### Table of volumes per atom for crystals of space group C2

The table lists 11 crystals of space group C2 together with their volumes per atom, as calculated with r2SCAN in the unnamed code. Unlike the other columns, the mean atomic mass comes straight from the formula rather than from the calculations.

```
crystal	volume per atom (Å³)	mean atomic mass (u)
AlAgSiTe2Se2	28.052	82.30
GeSn3S8	27.781	57.10
Al2Au2SeS3	21.872	77.88
Hf3TaSiGe	18.090	136.19
Sc2B2S5O	17.408	28.78
SiGe3O8	14.526	31.16
Ti4Ni3Si3Ge2	14.036	49.76
LaYSi2O7	13.743	36.00
Si4GeC3O16	11.137	19.87
LiNiP2O7	10.035	21.78
Zr2HfTiSi4O16	9.573	32.38
```

On the whole, the mean atomic mass follows the volume per atom upward, although some crystals may not fit the trend. Sc2B2S5O and LaYSi2O7 go against this. The volume per atom of Sc2B2S5O is larger (17.408 Å³ versus 13.743 Å³), but its mean atomic mass, 28.78 u, is lower than the 36.00 u of LaYSi2O7. Likewise, GeSn3S8 has a larger volume per atom than Hf3TaSiGe (27.781 Å³ and 18.090 Å³), while its mean atomic mass is lower, with 57.10 u for GeSn3S8 and 136.19 u for Hf3TaSiGe. AlAgSiTe2Se2 comes out on top for volume per atom with 28.052 Å³, while Zr2HfTiSi4O16 sits at the bottom with 9.573 Å³.